### Values of degree of spin polarisation near the Fermi level, net spin moment per atom and density of states near the Fermi level obtained for crystals of space group C2/m

The table below lists the degree of spin polarisation near the Fermi level, net spin moment per atom and density of states near the Fermi level of 12 crystals of space group C2/m, as calculated with r2SCAN in the unnamed code. The crystal structures had been relaxed with PBEsol before these calculations were made.

\begin{tabular}{lrrr}
\hline
crystal & degree of spin polarisation (\%) & net moment per atom (μB) & DOS within 0.2 eV of the Fermi level (states/eV per atom) \\
\hline
Ti3Cr2N5 & 55 & 0.384 & 0.26 \\
Nb3CrN4 & 11 & 0.325 & 0.40 \\
Mn3As2 & 11 & 1.657 & 0.55 \\
Co4Ru & 34 & 1.627 & 0.80 \\
CoRh & 49 & 1.348 & 0.82 \\
FeCo2Ni2 & 70 & 1.559 & 0.89 \\
CoPt2Rh & 33 & 0.947 & 0.92 \\
CoRhIr2 & 15 & 0.592 & 0.93 \\
CoNi2Rh & 65 & 1.067 & 0.94 \\
CoPd2Rh & 61 & 0.996 & 0.94 \\
Ni7Pt & 73 & 0.671 & 1.08 \\
Ni7Pd & 77 & 0.699 & 1.21 \\
\hline
\end{tabular}

- The largest net spin moment per atom in the table was that of Mn3As2 (1.657 μB), and the smallest was that of Nb3CrN4 (0.325 μB).
- The values did not reveal any clear connection between the density of states near the Fermi level and the net spin moment per atom.
- Each step down the group in the series CoNi2Rh 1.067 μB, CoPd2Rh 0.996 μB, CoPt2Rh 0.947 μB brought a decrease in the net spin moment per atom.
- For the 7 crystals in the table that contain cobalt, the net spin moment per atom averaged 1.162 μB. The remaining crystals averaged 0.747 μB.